This entry records calculated elastic constant C44, density of states near the Fermi level, bulk modulus and Poisson's ratio for 9 crystals of space group P4/mmm that contain oxygen. All values were obtained with r2SCAN as implemented in the unnamed code.

| crystal | C44 (GPa) | DOS within 0.2 eV of the Fermi level (states/eV per atom) | bulk modulus (GPa) | Poisson's ratio |
|---|---|---|---|---|
| Gd4BiSbO4 | 23.8 | 0.13 | 73.7 | 0.30 |
| ZnCdSn2O4 | 35.7 | 0.17 | 125.2 | 0.37 |
| CaCuO2 | 40.5 | 0.17 | 137.0 | 0.27 |
| Ca2Ti2O5 | 54.9 | 0.29 | 155.6 | 0.29 |
| Ti2Pb2O5 | 37.4 | 0.30 | 112.6 | 0.29 |
| ZrHfCO | 107.4 | 0.35 | 238.0 | 0.26 |
| Sr2Ti2O5 | 73.1 | 0.35 | 144.0 | 0.25 |
| HfTiCO | 118.1 | 0.39 | 251.3 | 0.24 |
| ZnCdCu2O4 | 57.5 | 0.47 | 178.0 | 0.39 |

A higher density of states near the Fermi level generally goes together with a higher elastic constant C44 in this table. The tendency does not hold for ZnCdCu2O4 and ZrHfCO. Although the density of states near the Fermi level of ZnCdCu2O4 is higher (0.47 states/eV per atom, compared with 0.35 states/eV per atom), its elastic constant C44 of 57.5 GPa is lower than the 107.4 GPa of ZrHfCO.